Maximum shift of a host atom, maximum gap near the Fermi level and defect formation energy of point defects in crystals that contain sodium

Using the unnamed code at the PBEsol level, we have calculated the maximum shift of a host atom, maximum gap near the Fermi level and defect formation energy of 9 point defects in crystals that contain sodium, and the table below sets them side by side.

| crystal | crystal structure | defect | max. shift of a host atom (Å) | max. gap near the Fermi level (eV) | defect formation energy (eV) |
|---|---|---|---|---|---|
| Na2AlNiF7 | Imma | Li interstitial, cell of 45 atoms | 0.5 | 1.30 | −0.7 |
| NaV3O8 | P2_1/m | O interstitial, cell of 49 atoms | 0.7 | 1.34 | 0.7 |
| Na3Ag2Cl5 | Immm | Na interstitial, cell of 31 atoms | 3.4 | 1.50 | −0.2 |
| NaScNCl | R3m | N vacancy, cell of 51 atoms | 0.1 | 1.69 | 4.2 |
| Na2MoO4 | spinel | O vacancy, cell of 27 atoms | 0.3 | 2.64 | 5.2 |
| Na2BrF | R-3m | Na interstitial, cell of 53 atoms | 1.7 | 3.09 | 1.8 |
| Na6BrCl5 | C2/m | Na vacancy (next to 1 Br and 5 Cl), cell of 35 atoms | 0.2 | 4.73 | 4.8 |
| NaMgF3 | Pnma | F vacancy (3-fold site), cell of 39 atoms | 0.1 | 5.21 | 6.7 |
| ThNa2F6 | P-62m | Na vacancy, cell of 26 atoms | 0.6 | 6.69 | 6.5 |

The table suggests that the defect formation energy generally follows the maximum gap near the Fermi level: crystals whose maximum gap near the Fermi level is larger mostly have a defect formation energy that is higher too. The Na interstitial in Na3Ag2Cl5 is one case that doesn't fit. Its maximum gap near the Fermi level of 1.50 eV is larger than the 1.34 eV of the O interstitial in NaV3O8. Its defect formation energy of −0.2 eV is lower than the 0.7 eV of the O interstitial in NaV3O8. The defect formation energy is highest for the F vacancy in NaMgF3, where it reaches 6.7 eV, and lowest for the Li interstitial in Na2AlNiF7, where it comes to −0.7 eV.

The defect energies are for neutral defects, with atoms exchanged with the pure elements.